**Crystals that contain germanium with their calculated band gaps**

Listed are 14 crystals that contain germanium and their band gaps. The calculations used HSE06 and were carried out in VASP. Before these calculations, the structures had been relaxed with PBE. The mean atomic mass is not a calculated result. It follows from the chemical formula.

| crystal | structure | band gap (eV) | mean atomic mass (u) |
|---|---|---|---|
| TiGeSe4 | Cmmm | 0.0 | 72.7 |
| GeSnSb2Te3Se2 | Cm | 0.0 | 108.4 |
| ZrSi3Ge4 | P3m1 | 0.5 | 58.2 |
| SiGe7 | Amm2 | 0.7 | 67.1 |
| Ge5Te4S | Cm | 0.9 | 90.6 |
| Ge3Sn3N8 | R3 | 1.7 | 49.0 |
| ZrTiGe2O6 | I4mm | 2.7 | 38.0 |
| Si2GeC3 | P6_3mc | 2.8 | 27.5 |
| Ge3N4 | Fd-3m | 3.2 | 39.1 |
| SiGe2Sn3O12 | P2 | 4.0 | 40.1 |
| Mg2ZrGeO6 | R3 | 5.5 | 30.8 |
| TiGe2O6 | C2 | 5.8 | 32.1 |
| Si2GeCO8 | P3 | 6.0 | 22.4 |
| Zr3SiGe2O12 | P2 | 6.2 | 35.5 |

- The 6 crystals that contain oxygen have a mean band gap of 5.0 eV. For the others, the mean is 1.2 eV.
- Crystals with a higher mean atomic mass tend to have a smaller band gap.
- Not every crystal fits. Zr3SiGe2O12 has the higher mean atomic mass (35.5 u, against 27.5 u for Si2GeC3) but the larger band gap (6.2 eV, against 2.8 eV).